# Computed work function and density of states near the Fermi level of selected films with (110) faces

The table lists the work function and density of states near the Fermi level of 14 films with (110) faces, calculated with WC in GPAW 26.7.0. Geometries were taken from a preceding r2SCAN relaxation.

```
crystal         crystal structure    film  work function (eV)  DOS within 0.2 eV of the Fermi level (states/eV per atom)
NiSi(110)                    Pmmn   8.8 Å                4.83                                                      0.245
FeSi2(110)               fluorite   9.4 Å                4.81                                                      0.704
MoAs2(110)                   C2/m   9.1 Å                4.79                                                      0.622
Mo(110)                       bcc   6.6 Å                4.78                                                      1.020
Ag5Au4(110)                I4/mmm  18.3 Å                4.76                                                      0.256
ScAl2GaP4(110)             P4/mmm  12.9 Å                4.60                                                      0.349
SnAs(110)               rock salt  16.2 Å                4.59                                                      0.428
TiFe(110)               CsCl type   8.2 Å                4.58                                                      0.994
TiNbCu2(110)                 P4mm   8.8 Å                4.39                                                      0.940
Ti2AlCu(110)                 Pmmm   9.2 Å                4.34                                                      1.132
MnRhSb(110)          half-Heusler   4.2 Å                4.33                                                      0.704
LiPd2Ge(110)              Heusler   8.5 Å                4.29                                                      0.391
LiCdPtSn(110)               F-43m   9.2 Å                4.00                                                      0.332
Li2GaAu(110)                F-43m   6.5 Å                3.69                                                      0.359
```

No clear relation between density of states near the Fermi level and work function is apparent in this set. Among the listed crystals, work function is largest for NiSi(110) (4.83 eV) and smallest for Li2GaAu(110) (3.69 eV).